# Shear modulus and mean nearest-neighbour distance for a set of crystals of space group Pmn2_1

Below you will find 11 crystals of space group Pmn2_1, together with their shear modulus and mean nearest-neighbour distance. These numbers were calculated using VASP and PBEsol. The mean atomic mass is included for comparison. It follows from the formula rather than from the calculations.

| crystal | shear modulus (GPa) | mean atomic mass (u) | mean nearest-neighbour distance (Å) |
|---|---|---|---|
| K2Na2AsCl | 6.6 | 39 | 3.026 |
| CdPbTe2 | 10.8 | 144 | 3.022 |
| K2Na2PCl | 7.7 | 32 | 2.966 |
| Cd2TeSe | 14.6 | 108 | 2.678 |
| GaInSe2 | 22.9 | 86 | 2.518 |
| Ni2SiGe | 78.2 | 55 | 2.295 |
| TiWN | 153.9 | 82 | 2.059 |
| LiAgH2 | 22.6 | 29 | 1.833 |
| GaBPN | 123.0 | 31 | 1.765 |
| ZnBeO2 | 77.6 | 27 | 1.719 |
| AlHO2 | 151.3 | 15 | 1.361 |

There is a tendency here: the larger the mean nearest-neighbour distance, the lower the shear modulus. It does not hold for every pair. Compare TiWN with ZnBeO2. Although TiWN has the larger mean nearest-neighbour distance of the two (2.059 Å and 1.719 Å), its shear modulus of 153.9 GPa is higher than the 77.6 GPa of ZnBeO2.